## Computed distance to the site's neighbours and substitution energy of silicon-doped crystals

Calculations with SevenNet-0 in SevenNet were carried out for 7 silicon-doped crystals. The table lists the resulting distance to the site's neighbours and substitution energy.

```
crystal     crystal structure                      defect  mean distance to neighbours (Å)  substitution energy (eV)
Y2Sc3N5                  Immm  Si-doped, cell of 30 atoms                           2.5671                     5.581
Ga5As3P2                  R3m  Si-doped, cell of 40 atoms                           2.4295                     0.875
AlGa2N3                 I-4m2  Si-doped, cell of 30 atoms                           1.7976                     0.812
GaAlSb2                    Pm  Si-doped, cell of 24 atoms                           2.6622                     0.779
AlGaInBSb4                 Cm  Si-doped, cell of 32 atoms                           2.7061                     0.754
Al5SbAs4                  I-4  Si-doped, cell of 40 atoms                           2.4485                     0.608
Ni2Ge                P6_3/mmc  Si-doped, cell of 36 atoms                           2.4922                    -0.690
```

The data showed no consistent trend between the substitution energy and the distance to the site's neighbours. Each defect was neutral, and the pure elements served as the reservoir for exchanged atoms in the energies.